# Comparing transverse speed of sound, bulk modulus, Poisson's ratio and estimated Vickers hardness across crystals that contain phosphorus

The table gives calculated transverse speed of sound, bulk modulus, Poisson's ratio and estimated Vickers hardness for 8 crystals that contain phosphorus. The calculations were done in UPET 0.3.1 at the PET-OMat-S level. Keep in mind that these calculations cannot show whether every one of these crystals can be made. Some are only known on paper.

| crystal | structure | transverse speed of sound (km/s) | bulk modulus (GPa) | Poisson's ratio | estimated Vickers hardness (GPa) |
|---|---|---|---|---|---|
| Al3In2Sb4P | R3m | 2.255 | 46.1 | 0.2869 | 3 |
| GaIn4P5 | R3m | 2.713 | 60.2 | 0.2684 | 5 |
| AlIn5P6 | Pm | 2.778 | 62.1 | 0.2737 | 5 |
| Al4Ga2Sb3P3 | Pm | 2.939 | 58.2 | 0.2589 | 5 |
| Al4In2As5P | Cm | 2.910 | 62.6 | 0.2642 | 5 |
| GaIn2P3 | Cmc2_1 | 2.884 | 63.5 | 0.2562 | 6 |
| Al2AsP | P3m1 | 3.798 | 74.1 | 0.2560 | 7 |
| Al3GaB2As5P | Cm | 3.500 | 81.7 | 0.2458 | 8 |

Crystals with a higher estimated Vickers hardness mostly have a lower Poisson's ratio.